This step of the workflow collects the mean nearest-neighbour distance, formation energy and density of 6 crystals of space group Pmma, each calculated with AM05 using VASP.

| crystal | mean nearest-neighbour distance (Å) | formation energy (eV/atom) | density (g/cm³) |
|---|---|---|---|
| RhW | 2.6825 | −0.179 | 16.72 |
| AgHgSI | 2.5598 | −0.218 | 6.72 |
| RhIrW2 | 2.6904 | −0.248 | 19.10 |
| AgHgSCl | 2.4724 | −0.304 | 6.09 |
| IrW | 2.7021 | −0.314 | 21.46 |
| TiPd | 2.7039 | −0.554 | 8.51 |

The density ranges from 6.09 g/cm³ for AgHgSCl to 21.46 g/cm³ for IrW. As a general tendency, the density and the mean nearest-neighbour distance rise together: crystals whose density is higher usually have a larger mean nearest-neighbour distance. One exception is RhIrW2 compared with TiPd: its density is higher, 19.10 g/cm³ against 8.51 g/cm³, but its mean nearest-neighbour distance of 2.6904 Å is smaller than the 2.7039 Å of TiPd. Taken together, the 3 crystals in the table that contain tungsten have a mean density of 19.09 g/cm³. For the other crystals, the mean is 7.11 g/cm³.